## A computational survey of Fermi velocity and maximum atomic spin moment in crystals that contain iron

I calculated the Fermi velocity and maximum atomic spin moment of 10 crystals that contain iron with TPSS in VASP and list the results in the table below. Before these calculations, I relaxed the crystal structures with a different method, PBEsol. I list the mean atomic mass for reference. It follows from the chemical formula rather than from the calculations.

```
crystal   structure  mean Fermi velocity (×10⁵ m/s)  mean atomic mass (u)  max. spin moment of an atom (μB)
FePd3    Cu3Au type                           3.218                    94                             3.273
Mn2FePd      P4/mmm                           2.873                    68                             3.199
FePd      NiAs type                           3.768                    81                             2.889
FePd          P-3m1                           3.272                    81                             2.830
InFeCo2     Heusler                           5.895                    72                             2.798
Fe2CoPd        Cmmm                           3.166                    69                             2.727
Fe2CoNi      P4/mmm                           2.453                    57                             2.707
Fe2CoCu        Cmmm                           3.262                    59                             2.528
FeNi        WC type                           3.409                    57                             2.456
FeCo        WC type                           2.235                    57                             0.895
```

- As a rule, though not without exceptions, the crystals with a higher mean atomic mass are also those whose maximum atomic spin moment is larger.
- An exception: FePd (P-3m1) has a higher mean atomic mass than Mn2FePd (81 u against 68 u), yet its maximum atomic spin moment of 2.830 μB is smaller than the 3.199 μB of Mn2FePd.
- Averaged over the 5 crystals that contain palladium, the maximum atomic spin moment is 2.984 μB. The remaining crystals average 2.277 μB.
- FePd3 shows the largest maximum atomic spin moment in the table, 3.273 μB, while FeCo shows the smallest, 0.895 μB.